**Computed density, formation energy and density of states near the Fermi level of crystals of space group P2/m**

The table lists the density, formation energy and density of states near the Fermi level of 11 crystals of space group P2/m. I calculated all values with PBE in VASP 6.6.1. As a rule, PBE overestimates volumes slightly, and the densities come out slightly too low.

| crystal | density (g/cm³) | formation energy (eV/atom) | DOS within 0.2 eV of the Fermi level (states/eV per atom) |
|---|---|---|---|
| ZrVMo2 | 8.37 | 0.0716 | 1.18 |
| FeNi2Pt | 12.16 | -0.0966 | 1.09 |
| TiTaAl2 | 6.90 | -0.1352 | 0.90 |
| FeCoNi | 8.60 | -0.0286 | 0.82 |
| TiNi2WSi4 | 7.13 | -0.3423 | 0.46 |
| Cu5Pt | 11.15 | -0.0754 | 0.32 |
| AlCu2Ag | 7.63 | -0.0411 | 0.29 |
| AgAuB4C4 | 5.57 | 0.2556 | 0.25 |
| BaLuAl4Ge4 | 5.17 | -0.3387 | 0.23 |
| SrLuAl4Ge4 | 5.03 | -0.3693 | 0.21 |
| CaLuAl4Ge4 | 4.84 | -0.3801 | 0.20 |

- The density is highest for FeNi2Pt (12.16 g/cm³) and lowest for CaLuAl4Ge4 (4.84 g/cm³).
- Where the density is higher, the density of states near the Fermi level is mostly higher too.
- The tendency does not hold for Cu5Pt and TiTaAl2. With 11.15 g/cm³ against 6.90 g/cm³, Cu5Pt has the higher density, but its density of states near the Fermi level, 0.32 states/eV per atom, is lower than that of TiTaAl2, 0.90 states/eV per atom.